Computed Poisson's ratio and elastic constant C11 for crystals of space group F-43m that contain lead

This entry gives the calculated Poisson's ratio and elastic constant C11 for 7 crystals of space group F-43m that contain lead, obtained with PET-OMat-S in UPET 0.3.1.

```
crystal   Poisson's ratio  C11 (GPa)
NaInPtPb           0.4028         72
YMgAuPb            0.3834         90
Fe2CoPb            0.3279        146
Li2CuPb            0.2706         59
CrCoIrPb           0.3524        183
LiInPtPb           0.4199         71
TiCuPbH6           0.3362         83
```

Of all entries, LiInPtPb has the highest Poisson's ratio (0.4199) and Li2CuPb the lowest Poisson's ratio (0.2706). In these crystals, the Poisson's ratio does not follow the elastic constant C11 in any clear way.